For 14 films that contain lead, the band gap, electron affinity and surface energy were calculated with PBE. The calculations were run in GPAW, and the results are collected in the table.

| crystal | crystal structure | film | band gap (eV) | electron affinity (eV) | surface energy (J/m²) |
|---|---|---|---|---|---|
| TiSnPb2O6(010) | Amm2 | 12.0 Å | 2.054 | 3.3 | 0.53 |
| GePb(110) | zinc blende | 4.5 Å | 0.326 | 4.0 | 0.41 |
| CdPbTeS(11-20) | R3m | 6.4 Å | 1.847 | 3.2 | 0.13 |
| CaPbB4C4(100) | I422 | 10.8 Å | 0.591 | 4.0 | 1.87 |
| CaAl2SiPb(11-20) | P3m1 | 8.7 Å | 0.209 | 3.5 | 0.54 |
| SnPb2S3(010) | P2_1/m | 8.4 Å | 1.367 | 3.3 | 0.16 |
| GeSn2Pb(11-20) | P3m1 | 4.6 Å | 0.162 | 4.1 | 0.37 |
| Pb3TeSeS(11-20) | P3m1 | 6.6 Å | 0.695 | 3.9 | 0.37 |
| CaPbO2(100) | Pmma | 4.9 Å | 2.059 | 1.6 | 0.26 |
| CdPbSeS(11-20) | R3m | 6.2 Å | 2.033 | 3.2 | 0.23 |
| GePbSe2(110) | P4/mmm | 6.0 Å | 0.991 | 3.4 | 0.03 |
| PbSnS2(11-20) | R-3m | 4.2 Å | 1.491 | 3.3 | 0.11 |
| LiPbIO(010) | C2/m | 8.1 Å | 2.708 | 2.4 | 0.29 |
| K2Pb2SbP(11-20) | P3m1 | 6.7 Å | 0.528 | 2.9 | 0.28 |

For GeSn2Pb(11-20), an electron affinity of 4.1 eV is calculated, which is the largest in the table. The smallest electron affinity is that of CaPbO2(100), 1.6 eV. In general, the band gap is smaller where the electron affinity is larger.

This does not hold for every pair. TiSnPb2O6(010) has a larger electron affinity than K2Pb2SbP(11-20) (3.3 eV against 2.9 eV), but a larger band gap (2.054 eV against 0.528 eV). Averaged over the 3 crystals that contain oxygen, the electron affinity is 2.4 eV. For the remaining crystals, the average is 3.5 eV.